Work function and density of states near the Fermi level of films with (010) faces

Below are work function and density of states near the Fermi level of 9 films with (010) faces. None of the values is measured. They were computed in VASP with PW91. The structures were relaxed beforehand with PBE.

| crystal | crystal structure | film | work function (eV) | DOS within 0.2 eV of the Fermi level (states/eV per atom) |
|---|---|---|---|---|
| TiAlAs(010) | Fdd2 | 11.1 Å | 3.9 | 0.7 |
| Ru2SbP(010) | Pmn2_1 | 19.4 Å | 4.4 | 0.7 |
| W3MoSi8(010) | Cmmm | 7.9 Å | 4.5 | 0.5 |
| VMoGe4(010) | P2_1/m | 6.9 Å | 4.5 | 0.8 |
| W3Mo2(010) | Fmmm | 4.5 Å | 4.6 | 1.1 |
| NiPtGe2(010) | Pmn2_1 | 16.7 Å | 4.7 | 0.4 |
| ZnGa4PtGe4(010) | – | 12 Å, Ge at the surface | 4.7 | 0.4 |
| NiPtSi2(010) | Pmn2_1 | 10.8 Å | 4.9 | 0.3 |
| WP2(010) | Cmc2_1 | 22.4 Å | 5.0 | 0.3 |

At the top of the work function range is WP2(010), with 5.0 eV. At the bottom is TiAlAs(010), with 3.9 eV. The density of states near the Fermi level and the work function tend to move in opposite directions. Crystals with a higher density of states near the Fermi level mostly have a smaller work function.

W3Mo2(010) goes against this trend. Its density of states near the Fermi level is higher than that of TiAlAs(010), 1.1 states/eV per atom against 0.7 states/eV per atom. Yet its work function is larger, 4.6 eV against 3.9 eV. The 3 crystals that contain platinum have a mean work function of 4.8 eV. The others average 4.5 eV.